## Calculated Young's modulus, mean nearest-neighbour distance and transverse speed of sound for crystals of space group I4mm

The table lists Young's modulus, mean nearest-neighbour distance and transverse speed of sound for 8 crystals of space group I4mm. All values were calculated with PBEsol in VASP.

| crystal | Young's modulus (GPa) | mean nearest-neighbour distance (Å) | transverse speed of sound (km/s) |
|---|---|---|---|
| SrGa3Pt | 84.6 | 2.651 | 1.99 |
| VSiGe | 303.3 | 2.578 | 4.50 |
| K4Mg4SbP3 | 46.0 | 2.909 | 2.76 |
| Sr4H4BrCl3 | 61.5 | 2.665 | 2.52 |
| LuVHg | 89.1 | 2.948 | 1.70 |
| NiCuRu | 247.5 | 2.511 | 2.99 |
| K4Mg4Sb3P | 39.0 | 3.006 | 2.29 |
| Ti2Al2RhIrRu2 | 294.0 | 2.598 | 3.42 |

Crystals with a higher Young's modulus mostly have a smaller mean nearest-neighbour distance. The trend is not strict. One exception is LuVHg compared with Sr4H4BrCl3. The Young's modulus of LuVHg is higher (89.1 GPa against 61.5 GPa). Its mean nearest-neighbour distance, 2.948 Å, is still larger than the 2.665 Å of Sr4H4BrCl3. Compare the two ends. K4Mg4Sb3P shows the largest mean nearest-neighbour distance, 3.006 Å. NiCuRu shows the smallest mean nearest-neighbour distance, 2.511 Å.